For 14 crystals that contain oxygen we computed the minimum direct gaps with HSE06 in VASP, and the results are collected in the table. Before these calculations, the structures had already been relaxed with r2SCAN. The mean atomic mass in the table is not a result of the calculations but follows directly from the formula.

| crystal | minimum direct gap (eV) | mean atomic mass (u) |
|---|---|---|
| CaVAsO6 (Cm) | 3.925 | 29.1 |
| SrTi2PbO6 (Pmm2) | 3.527 | 48.7 |
| SrHfO3 (cubic perovskite) | 5.683 | 62.8 |
| CaWO4 (I4_1/a) | 5.704 | 48.0 |
| ZrO2 (fluorite) | 5.441 | 41.1 |
| Ca3SiO (Pm-3m) | 0.530 | 32.9 |
| HfTi3O8 (Pmmm) | 3.307 | 37.5 |
| KScZr2O6 (Amm2) | 5.540 | 36.2 |
| Zr2SiGeO8 (Cm) | 5.471 | 34.3 |
| BeO (zinc blende) | 9.531 | 12.5 |
| SbO2 (C2/c) | 3.501 | 51.3 |
| YTi2CuO6 (Pmn2_1) | 2.076 | 34.4 |
| SiGeO4 (Pmmm) | 5.220 | 27.5 |
| LaCuSO (P4/nmm) | 2.932 | 62.6 |

For this set of crystals there is no obvious connection between the mean atomic mass and the minimum direct gap. For the 3 crystals that contain titanium, the minimum direct gap averages 2.970 eV, compared with 4.862 eV for all the others. Sorted from the largest minimum direct gap to the smallest minimum direct gap, the list starts with BeO at 9.531 eV and ends with Ca3SiO at 0.530 eV.